Table 1 gives calculated values of band gaps for 9 crystals that contain gallium. The calculations used PBE+D3(BJ) and were run in Quantum ESPRESSO. All calculations start from structures that had been relaxed with PBE. Unlike the other columns, the mean atomic mass comes from the formula alone.

| crystal | structure | band gap (eV) | mean atomic mass (u) |
|---|---|---|---|
| GaAlN2 | R3m | 2.529 | 31 |
| Ga4GeO8 | C2/m | 2.013 | 37 |
| GaAlP2 | R3m | 1.620 | 40 |
| GaAlAs2 | R3m | 0.666 | 62 |
| GaAlSb2 | Pmc2_1 | 0.347 | 85 |
| GaAlSb2 | R3m | 0.148 | 85 |
| Ga6InSb4As3 | R3m | 0.000 | 89 |
| Al3Ga2Sb2As3 | R3m | 0.000 | 69 |
| GaInSbP | R3m | 0.000 | 84 |

Moving one element down its group gives the series GaAlN2 2.529 eV, GaAlP2 1.620 eV, GaAlAs2 0.666 eV, GaAlSb2 (R3m) 0.148 eV. The band gap goes down with each step. In most cases, a larger band gap goes with a lower mean atomic mass. The trend does not hold for GaAlSb2 (Pmc2_1) relative to Al3Ga2Sb2As3. The band gap is larger for GaAlSb2 (Pmc2_1) (0.347 eV) than for Al3Ga2Sb2As3 (0.000 eV). The mean atomic mass of GaAlSb2 (Pmc2_1) (85 u) is nonetheless higher than that of Al3Ga2Sb2As3 (69 u). The mean band gap is 0.099 eV over the 5 crystals that contain antimony. Over all other crystals it is 1.707 eV.